# Table of maximum atomic spin moment and density of states near the Fermi level: films that contain cobalt

Using SIESTA, the maximum atomic spin moment and density of states near the Fermi level of 13 films that contain cobalt were calculated with RPBE. The results are set out in the table below. The calculations use structures that had previously been relaxed with PBEsol.

```
crystal        crystal structure                     film  max. spin moment of an atom (μB)  DOS within 0.2 eV of the Fermi level (states/eV per atom)
Mn2Fe2Co(100)               C2/m                    5.7 Å                             3.422                                                      1.231
FeCo(010)                   Cmmm                   12.0 Å                             2.869                                                      0.855
Fe2Co(010)                  Fmmm                    9.9 Å                             2.738                                                      0.719
GaFeCo2(110)                   –   8 Å, Ga at the surface                             2.735                                                      0.541
AlFe2Co(110)                   –   8 Å, Co at the surface                             2.623                                                      1.304
Co4Rh(110)                  I4/m                    4.0 Å                             2.060                                                      1.256
CoNiPd(11-20)               P3m1                    5.2 Å                             2.032                                                      1.163
CoNiCu(11-20)               P3m1                    6.2 Å                             1.890                                                      1.083
CoIrRu(0001)                   –  13 Å, Co at the surface                             1.804                                                      1.261
CoIr(001)                   C2/m                    8.6 Å                             1.684                                                      1.535
CoNiRu(100)               P2_1/m                    8.7 Å                             1.540                                                      1.544
CoCu5(001)                  P2/m                   18.5 Å                             1.454                                                      0.648
CoMoSi(110)         half-Heusler                    3.9 Å                             0.002                                                      1.136
```

The maximum atomic spin moment ranges from 0.002 μB for CoMoSi(110) to 3.422 μB for Mn2Fe2Co(100). Knowing the maximum atomic spin moment of a crystal in this table tells us little about its density of states near the Fermi level. Dividing the table into the 5 crystals that contain iron and those that do not gives mean maximum atomic spin moment values of 2.877 μB and 1.558 μB respectively.